### Electron affinity, band gap and ionisation energy of films with (11-20) faces that contain nitrogen

The table that follows gathers 6 films with (11-20) faces that contain nitrogen together with their electron affinity, band gap and ionisation energy. The values are not measured but calculated, with HSE06@PBE as implemented in GPAW. Before these calculations, I relaxed the structures with a different method, PBEsol.

| crystal | crystal structure | film | electron affinity (eV) | band gap (eV) | ionisation energy (eV) |
|---|---|---|---|---|---|
| Al2GaN3(11-20) | P3m1 | 4.7 Å | 3.5 | 2.72 | 6.22 |
| Al3Ga5In2N10(11-20) | – | 8 Å, In at the surface | 3.8 | 2.52 | 6.29 |
| InAlN2(11-20) | R3m | 8.2 Å | 4.1 | 1.88 | 5.97 |
| Li3N(11-20) | P6/mmm | 12.6 Å | 2.7 | 1.64 | 4.38 |
| AlBAsN(11-20) | R3m | 8.1 Å | 3.9 | 1.34 | 5.19 |
| B2PN(11-20) | R3m | 8.7 Å | 4.1 | 1.11 | 5.22 |

The ionisation energy ranges from 4.38 eV for Li3N(11-20) to 6.29 eV for Al3Ga5In2N10(11-20). On the whole, crystals with a higher ionisation energy also have a larger band gap, although the rule is not without exceptions. A counterexample: B2PN(11-20) (ionisation energy 5.22 eV, band gap 1.11 eV) and Li3N(11-20) (ionisation energy 4.38 eV, band gap 1.64 eV). The ionisation energy of B2PN(11-20) is higher, yet its band gap is smaller.